Exercise: density and formation energy across crystals that contain silicon

Consider 6 crystals that contain silicon. For each of them, density and formation energy were calculated with PBEsol, using VASP, and the results are collected in the table.

```
crystal,structure,density (g/cm³),formation energy (eV/atom)
Co2PtRuSi8,Pmmm,6.39,-0.51
Si2SnC3,Cm,3.76,0.75
Co2Si,I4/mmm,7.80,-0.40
Ta2NiPtSi2,P2_1/m,13.26,-0.77
Si7Sn3,R3m,3.82,0.13
Si3Sn2,Imm2,4.23,0.14
```

As a rule, though not without exceptions, a higher formation energy goes with a lower density in this table. Compare Co2Si with Co2PtRuSi8. With -0.40 eV/atom against -0.51 eV/atom, Co2Si has the higher formation energy, and still its density is higher: 7.80 g/cm³ against 6.39 g/cm³. The formation energy ranges from -0.77 eV/atom for Ta2NiPtSi2 up to 0.75 eV/atom for Si2SnC3. Averaged over the 3 crystals that contain tin, the formation energy comes to 0.34 eV/atom, compared with -0.56 eV/atom for the rest.